Calculated density of states near the Fermi level, formation energy and volume per atom of crystals of space group Pm

Here 9 crystals of space group Pm are set out with their density of states near the Fermi level, formation energy and volume per atom. None of these figures is measured: each was computed with PBEsol in VASP 6.6.1.

| crystal | DOS within 0.2 eV of the Fermi level (states/eV per atom) | formation energy (eV/atom) | volume per atom (Å³) |
|---|---|---|---|
| CoNi2Cu3Sn2 | 0.601 | −0.055 | 12.97 |
| Mn3CoB4 | 0.557 | −0.506 | 7.95 |
| Ti2CoWSi4 | 0.530 | −0.470 | 13.56 |
| IrRu3Si4 | 0.488 | −0.665 | 13.38 |
| HfCoPt2Si4 | 0.428 | −0.628 | 14.41 |
| Pd3Pt2RuSi3 | 0.406 | −0.635 | 14.14 |
| In4Ag3Sn | 0.377 | 0.006 | 22.22 |
| In2Ag2Au3Sb3 | 0.353 | 0.010 | 22.35 |
| InAg7AuSn | 0.308 | 0.038 | 18.17 |

As a general tendency, where the density of states near the Fermi level is higher, the volume per atom is smaller. Compare CoNi2Cu3Sn2 with Mn3CoB4. The density of states near the Fermi level of CoNi2Cu3Sn2 is higher (0.601 states/eV per atom against 0.557 states/eV per atom), while its volume per atom is larger (12.97 Å³ against 7.95 Å³).